The table gives minimum direct gaps for 7 crystals of space group Cm that contain sulfur, calculated with r2SCAN+rVV10 in the unnamed plane-wave code. Mean atomic masses come from the formulas, not from the calculations.

| crystal | minimum direct gap (eV) | mean atomic mass (u) |
|---|---|---|
| Mo2Te3S | 1.082 | 101.1 |
| WMo3Te5S3 | 0.842 | 100.5 |
| In6Se5S | 0.860 | 93.0 |
| Hf4Se3S5 | 1.240 | 92.6 |
| LaLuTa2S8 | 0.864 | 77.7 |
| Sn4Se3S5 | 1.394 | 72.7 |
| MoSeS | 1.507 | 69.0 |

As a rule, though not in every case, the crystals with a higher mean atomic mass have a smaller minimum direct gap. Mo2Te3S and In6Se5S go against this tendency. The mean atomic mass of Mo2Te3S is 101.1 u and that of In6Se5S is 93.0 u, but the minimum direct gap of Mo2Te3S, 1.082 eV, is larger than that of In6Se5S, 0.860 eV. Minimum direct gap ranges from 0.842 eV for WMo3Te5S3 to 1.507 eV for MoSeS. Mean minimum direct gap: 1.250 eV for the 4 crystals that contain selenium, 0.929 eV for the others.